Below are 9 films that contain antimony with their density of states near the Fermi level and work function. Each value was computed in the unnamed code at the r2SCAN+SOC level. Geometry relaxation was done separately, using r2SCAN.

```
crystal          crystal structure    film  DOS within 0.2 eV of the Fermi level (states/eV per atom)  work function (eV)
Sb3Te2(10-11)                 R-3m  10.9 Å                                                       0.29                 4.8
AuSnSb(001)                  P2_13  10.0 Å                                                       0.31                 4.5
SrCu2Sb2(110)               P4/nmm   4.5 Å                                                       0.38                 3.9
InAu3Sb2(110)               I4/mmm  11.2 Å                                                       0.44                 4.7
ThSbTe(100)                 P4/nmm   6.6 Å                                                       0.44                 3.7
Nb2SbC(11-20)             P6_3/mmc   6.6 Å                                                       0.63                 4.1
Sc2Sb(101)                  P4/nmm  11.0 Å                                                       1.27                 2.8
Zr2Sb(100)                  I4/mmm   6.1 Å                                                       1.32                 3.6
Zr6ZnSb2(10-10)              P-62m   6.6 Å                                                       1.34                 3.7
```

Top of the range in work function: Sb3Te2(10-11), 4.8 eV. Bottom: Sc2Sb(101), 2.8 eV. In most cases, where the density of states near the Fermi level is higher, the work function is smaller. Zr6ZnSb2(10-10) goes against this. Its density of states near the Fermi level is higher than that of Sc2Sb(101) (1.34 states/eV per atom against 1.27 states/eV per atom). Yet its work function is larger (3.7 eV against 2.8 eV).